Elemental crystals: volume per atom and density

Calculations with revPBE+D3(BJ) in the unnamed plane-wave code provide the volume per atom and density of 12 elemental crystals, which are given in the table below.

| crystal | volume per atom (Å³) | density (g/cm³) |
|---|---|---|
| C (diamond) | 5.58 | 3.6 |
| Ni (bcc) | 10.48 | 9.3 |
| Co (P6_3/mmc) | 10.51 | 9.3 |
| Cu (I4/mmm) | 11.03 | 9.6 |
| Cu (Cmcm) | 11.57 | 9.1 |
| V (bcc) | 12.51 | 6.8 |
| Rh (fcc) | 13.45 | 12.7 |
| Ir (hcp) | 14.06 | 22.7 |
| Si (Im-3m) | 24.72 | 1.9 |
| Sb (bcc) | 25.48 | 7.9 |
| Sb (R-3m) | 28.88 | 7.0 |
| Sn (diamond) | 35.20 | 5.6 |

In this table, the volume per atom and the density show no clear relation. The density of a crystal follows from two quantities: the mean atomic mass and the volume per atom. Their ratio, with u and Å³ as units, times 1.6605 gives the density in g/cm³. Of the crystals listed, Ir has the highest density, 22.7 g/cm³, and Si the lowest, 1.9 g/cm³.